**Minimum direct gap and effective hole mass of crystals that contain aluminium**

In this exercise we look at 9 crystals that contain aluminium. Their minimum direct gap and effective hole mass were calculated with PBEsol+D3(BJ), using SIESTA 5.4.2, and are listed in the table. The crystal structures were relaxed beforehand with PBEsol, a different method from the one used for these values. Unlike the other columns, the mean atomic mass is not calculated but taken from the formula.

```
crystal      structure  minimum direct gap (eV)  mean atomic mass (u)  hole mass (mₑ)
Al2GaInO6           Cm                      2.2                 33.45             3.9
Mg2Al3InO8          Cm                      3.1                 26.60             3.5
MgAl2C2          P-3m1                      2.9                 20.46             0.6
AlGa5N6           P3m1                      2.2                 38.30             0.5
AlBAs2           P-4m2                      0.7                 46.91             0.2
Al3GaInAs5        Imm2                      1.0                 64.01             0.2
Al2GaSb3            Cc                      1.0                 81.49             0.1
AlInAs2          P-4m2                      0.7                 72.91             0.1
Al2GaIn2As5        R3m                      0.3                 72.79             0.1
```

A mean effective hole mass of 0.2 mₑ is found for the 4 crystals that contain arsenic, and one of 1.7 mₑ for the others. In most cases, a crystal with a higher mean atomic mass has a smaller effective hole mass. Al2GaInO6 goes against this tendency. Its mean atomic mass is higher than that of MgAl2C2 (33.45 u against 20.46 u), yet its effective hole mass, 3.9 mₑ, is larger than the 0.6 mₑ of MgAl2C2.